## Crystals of the Cu3Au type compared by density of states near the Fermi level and lattice parameter a

For this exercise we calculated the density of states near the Fermi level and lattice parameter a of 7 crystals of the Cu3Au type with SCAN, using GPAW 26.7.0, and collected the results in the table. Mind that the mean atomic mass was not calculated in the same sense as the other columns: it is fixed by the chemical formula.

| crystal | DOS within 0.2 eV of the Fermi level (states/eV per atom) | a (Å) | mean atomic mass (u) |
|---|---|---|---|
| NiMo3 | 0.774 | 3.842 | 86.6 |
| VPd3 | 0.772 | 3.870 | 92.6 |
| Ga3Rh | 0.550 | 3.870 | 78.0 |
| PtMo3 | 0.705 | 3.925 | 120.7 |
| PdMo3 | 0.754 | 3.930 | 98.6 |
| ScGa3 | 0.411 | 4.071 | 63.5 |
| LuGa3 | 0.355 | 4.141 | 96.0 |

Crystals with a larger lattice parameter a mostly have a lower density of states near the Fermi level, although this is a tendency rather than a strict rule. Compare PdMo3 with Ga3Rh. Although PdMo3 has the larger lattice parameter a of the two (3.930 Å against 3.870 Å), its density of states near the Fermi level of 0.754 states/eV per atom is higher than the 0.550 states/eV per atom of Ga3Rh. Along NiMo3 3.842 Å, PdMo3 3.930 Å, PtMo3 3.925 Å, where a single element is replaced by the next one down its group, the lattice parameter a does not move steadily in one direction.